**Fermi velocity and density of states near the Fermi level computed for crystals that contain zinc**

We used GPAW 26.7.0 with SCAN to calculate the Fermi velocity and density of states near the Fermi level of 9 crystals that contain zinc, and the table summarizes what came out. All structures were relaxed with PBEsol before these calculations. The mean atomic mass needs no calculation, as it follows from the formula alone.

```
crystal   structure  mean Fermi velocity (×10⁵ m/s)  DOS within 0.2 eV of the Fermi level (states/eV per atom)  mean atomic mass (u)
LiZn          Fd-3m                          10.686                                                      0.289                  36.2
TiZn3    Cu3Au type                           3.912                                                      0.712                  61.0
VZn3     Cu3Au type                           3.997                                                      0.438                  61.8
MnZn3    Cu3Au type                           6.564                                                      0.464                  62.8
NbZn3    Cu3Au type                           5.820                                                      0.319                  72.3
ZnAg      CsCl type                          15.305                                                      0.232                  86.6
ZnGeTe2        R-3m                           7.938                                                      0.293                  98.3
ZnPd2Bi     Heusler                           8.157                                                      0.285                 121.8
ZnRe2        I4/mmm                           5.300                                                      0.355                 145.9
```

On the whole, crystals with a higher Fermi velocity tend to have a lower density of states near the Fermi level, although the trend is not without exceptions. MnZn3 and ZnRe2 run against this tendency. Although the Fermi velocity of MnZn3 is higher, 6.564 ×10⁵ m/s as against 5.300 ×10⁵ m/s, its density of states near the Fermi level (0.464 states/eV per atom) is higher than that of ZnRe2 (0.355 states/eV per atom). ZnAg stands out with the highest Fermi velocity, 15.305 ×10⁵ m/s, whereas the lowest value, 3.912 ×10⁵ m/s, is found for TiZn3.